This table brings together the band gaps of 9 crystals of two elements. The numbers come from calculations with G0W0@LDA in ABINIT 10.8.3. Structural relaxation was done in a separate step with PBEsol, ahead of these calculations. The mean atomic mass listed for each crystal is fixed by its formula and is not an outcome of the calculations.

```
crystal	structure	mean atomic mass (u)	band gap (eV)
BaSe	rock salt	108.15	2.85
CsBr	CsCl type	106.41	6.70
PbCl2	fluorite	92.70	4.87
CaBr2	rutile	66.63	6.74
SrO	rock salt	51.81	5.36
SnO2	P4_2/mnm	50.24	2.73
CuCl	wurtzite	49.50	1.82
CaCl2	rutile	36.99	8.30
K2S	P6_3/mmc	36.75	4.00
```

Among these crystals, CaCl2 has the largest band gap, at 8.30 eV, while CuCl has the smallest band gap, at 1.82 eV. We see no clear connection between the mean atomic mass and the band gap across these crystals. Close in mean atomic mass (36.99 u and 36.75 u), CaCl2 and K2S still end up well apart in band gap (8.30 eV and 4.00 eV).